The following table gives calculated values of formation energy, volume per atom and density for 10 crystals of space group Pm. All calculations used PBE and were run in VASP.

| crystal | formation energy (eV/atom) | volume per atom (Å³) | density (g/cm³) |
|---|---|---|---|
| HfMoO5 | -2.532 | 13.9 | 6.038 |
| TaV2BiO10 | -1.965 | 14.0 | 5.505 |
| ZnCdO2 | -1.109 | 12.0 | 7.261 |
| Co3PtSi3Ge | -0.499 | 13.0 | 8.443 |
| PdRu3Si2Ge2 | -0.440 | 14.6 | 8.659 |
| Al3GaIn4As2P6 | -0.352 | 24.2 | 4.048 |
| In8Sb3As5 | -0.175 | 32.2 | 5.353 |
| InCuAg5Sn | -0.001 | 18.5 | 9.403 |
| Si3Ge4Sn | 0.081 | 23.9 | 4.295 |
| Si3Ge2C | 0.302 | 17.5 | 3.812 |

- At one end of the volume per atom range stands In8Sb3As5 with 32.2 Å³. At the other end stands ZnCdO2 with 12.0 Å³.
- As a rule, though not without exception, a crystal with a larger volume per atom also has a higher formation energy.
- An exception: Al3GaIn4As2P6 has a larger volume per atom than Si3Ge2C (24.2 Å³ and 17.5 Å³), but the formation energy of Al3GaIn4As2P6, -0.352 eV/atom, is lower than that of Si3Ge2C, 0.302 eV/atom.
- Of the crystals in the table, 3 contain indium. Their mean volume per atom is 25.0 Å³, against 15.6 Å³ for the others.